We start with 11 crystals that contain oxygen. Their mean nearest-neighbour distance, formation energy and density were calculated with MACE-MPA-0+D3(BJ) in MACE, and the table shows the results.

<table>
<tr><th>crystal</th><th>mean nearest-neighbour distance (Å)</th><th>formation energy (eV/atom)</th><th>density (g/cm³)</th></tr>
<tr><td>NbCuSe2O7 (Cmcm)</td><td>1.8209</td><td>−1.39</td><td>4.748</td></tr>
<tr><td>BiBrO (P4/nmm)</td><td>2.6163</td><td>−1.46</td><td>8.178</td></tr>
<tr><td>Zn5CdO6 (Cm)</td><td>1.9996</td><td>−1.49</td><td>5.786</td></tr>
<tr><td>MgZn5O6 (Cm)</td><td>1.9829</td><td>−1.79</td><td>5.114</td></tr>
<tr><td>Ge3SnO8 (C2/m)</td><td>1.9155</td><td>−1.87</td><td>6.286</td></tr>
<tr><td>Ba2In2O5 (Ima2)</td><td>2.2302</td><td>−2.27</td><td>6.190</td></tr>
<tr><td>SnSiO4 (Cmmm)</td><td>1.8436</td><td>−2.29</td><td>5.803</td></tr>
<tr><td>Ba3SiO5 (I4/mcm)</td><td>2.1333</td><td>−3.11</td><td>5.631</td></tr>
<tr><td>CaHfAl2O6 (R32)</td><td>1.9349</td><td>−3.32</td><td>6.210</td></tr>
<tr><td>Ba2SrTi3O9 (P4/mmm)</td><td>2.1416</td><td>−3.34</td><td>5.719</td></tr>
<tr><td>LaY2ScO6 (Cm)</td><td>2.1957</td><td>−3.68</td><td>5.450</td></tr>
</table>

The density and the mean nearest-neighbour distance seem to vary independently in this set of crystals, with no clear pattern linking them. A word of caution: calculations like these say nothing about whether every crystal here can be made, and some of them are known only on paper.